Below you find the defect formation energy, outward shift of the neighbours and maximum shift of a host atom for 12 magnesium vacancies. The numbers are calculated values. We used PBEsol in the unnamed plane-wave code.

| crystal | crystal structure | defect | defect formation energy (eV) | mean outward shift of neighbours (Å) | max. shift of a host atom (Å) |
|---|---|---|---|---|---|
| LaMg7 | P4/mmm | Mg vacancy (site 2 of 4), +2% biaxial strain in the (001) plane, cell of 63 atoms | 1.758 | 0.0 | 0.04 |
| LiMg14Sn | Amm2 | Mg vacancy (site 6 of 7), cell of 31 atoms | 0.688 | 0.0 | 0.09 |
| La6MgAl | P4/mmm | Mg vacancy, cell of 31 atoms | 1.696 | 0.0 | 0.10 |
| KMgP | P4/nmm | Mg vacancy, cell of 23 atoms | 3.557 | 0.1 | 0.12 |
| MgSiO3 | R3c | Mg vacancy, cell of 39 atoms | 8.264 | 0.1 | 0.12 |
| Mg3BN3 | P4/mmm | Mg vacancy (4-fold site), cell of 55 atoms | 4.580 | 0.1 | 0.13 |
| MgZnO2 | P3m1 | Mg vacancy (site 1 of 3), cell of 47 atoms | 7.665 | 0.1 | 0.16 |
| NaMgAs | P4/nmm | Mg vacancy, cell of 47 atoms | 3.077 | 0.1 | 0.22 |
| Mg2TeS | P3m1 | Mg vacancy (next to 1 S and 3 Te), cell of 35 atoms | 3.534 | -0.3 | 0.41 |
| YMgAg | P-62m | Mg vacancy (9-fold site), cell of 26 atoms | 0.706 | -0.2 | 0.79 |
| Mg2Pd3O8 | P6_3mc | Mg vacancy (6-fold site), cell of 25 atoms | 7.413 | 0.1 | 1.17 |
| Mg4Pd3 | R-3 | Mg vacancy (next to 2 Mg and 6 Pd), cell of 27 atoms | -0.862 | -0.3 | 2.45 |

The highest defect formation energy belongs to the Mg vacancy in MgSiO3 (8.264 eV). The lowest defect formation energy belongs to the Mg vacancy in Mg4Pd3 (-0.862 eV). In most cases a higher defect formation energy goes with a larger outward shift of the neighbours.

Compare the Mg vacancy in Mg2TeS with the Mg vacancy in LiMg14Sn. The defect formation energy is 3.534 eV for the Mg vacancy in Mg2TeS and 0.688 eV for the Mg vacancy in LiMg14Sn. By the tendency, you would expect the opposite of what we find: the outward shift of the neighbours of the Mg vacancy in Mg2TeS is smaller, -0.3 Å against 0.0 Å. The defect formation energy of the Mg vacancy in KMgP is 3.557 eV, that of the Mg vacancy in Mg2TeS is 3.534 eV. These are close. Yet the outward shift of the neighbours is 0.1 Å for the Mg vacancy in KMgP and -0.3 Å for the Mg vacancy in Mg2TeS. The 3 crystals that contain oxygen have a mean defect formation energy of 7.781 eV. For the others the mean is 2.082 eV.

We treat the defects as neutral. Atoms added or removed are exchanged with the pure elements, and the energies are given on that basis.